## Computed outward shift of the neighbours, defect formation energy and maximum shift of a host atom for point defects in crystals that contain carbon

Calculated values of outward shift of the neighbours, defect formation energy and maximum shift of a host atom for 8 point defects in crystals that contain carbon are given below. All runs used SevenNet-l3i5 in SevenNet.

| crystal | crystal structure | defect | mean outward shift of neighbours (Å) | defect formation energy (eV) | max. shift of a host atom (Å) |
|---|---|---|---|---|---|
| TiAlWC | P-6m2 | W-on-Ti antisite, cell of 32 atoms | 0.00 | 1.624 | 0.03 |
| NbC | zinc blende | C vacancy, cell of 31 atoms | −0.01 | 0.050 | 0.05 |
| Ta3Nb2C5 | R-3m | Ta vacancy (site 2 of 2), cell of 39 atoms | 0.07 | 4.269 | 0.08 |
| Zr6CN5 | P2/m | Zr vacancy (site 2 of 4), cell of 23 atoms | 0.11 | 3.876 | 0.13 |
| Si2C3 | I-4m2 | C vacancy (site 4 of 4), cell of 49 atoms | −0.13 | 2.796 | 0.15 |
| WSiC2 | P6_3mc | W-on-Si antisite, cell of 32 atoms | 0.12 | 1.502 | 0.15 |
| C | P6_3/mmc | C vacancy, cell of 71 atoms | 0.19 | 5.353 | 0.21 |
| CaSc2CO2 | I4/mmm | Ca vacancy, cell of 29 atoms | 0.27 | 2.841 | 0.27 |

Of the crystals in the table, the Ca vacancy in CaSc2CO2 had the largest maximum shift of a host atom (0.27 Å) and the W-on-Ti antisite in TiAlWC the smallest maximum shift of a host atom (0.03 Å). In most cases, a crystal with a larger outward shift of the neighbours also showed a larger maximum shift of a host atom. Against this tendency, the maximum shift of a host atom of the Ta vacancy in Ta3Nb2C5 (0.08 Å) was smaller than that of the C vacancy in Si2C3 (0.15 Å), even though the Ta vacancy in Ta3Nb2C5 had the larger outward shift of the neighbours (0.07 Å against −0.13 Å).